Listed here are 14 crystals that contain zirconium with their band gaps, as calculated with PBEsol in GPAW 26.7.0 with local orbitals. Before these calculations I relaxed the crystal structures with a different method, PBE. Of the quantities listed, only the mean atomic mass is not a calculated value, because it is given by the formula.

```
crystal	band gap (eV)	mean atomic mass (u)
MgZrB2O6 (R-3)	4.004	23
ZrHf2TaO8 (Pmm2)	0.000	63
Zr2GeO6 (C222)	4.425	39
ZrSnSe4 (Imma)	0.000	88
ZrMnB2O6 (R-3)	1.870	26
Zr2InMo2Te8 (Imm2)	0.000	116
ZrO2 (P2_1/c)	3.389	41
ZrHfSn2Se8 (C2/m)	0.000	95
ZrTiH2 (Pm)	0.000	35
ZrSiGe2O8 (P-1)	1.828	33
ZrZnB2O6 (R-3)	3.806	27
ZrTiGe2 (Amm2)	0.000	71
ZrMoH2O6 (R-3)	1.260	29
ZrHfTi2O8 (C222)	2.077	41
```

The 9 crystals that contain oxygen have a mean band gap of 2.518 eV. The others average 0.000 eV. Where one crystal has a higher mean atomic mass than another, its band gap is usually smaller. Zr2GeO6 has a higher mean atomic mass than ZrMnB2O6 (39 u against 26 u), yet its band gap is larger: 4.425 eV against 1.870 eV.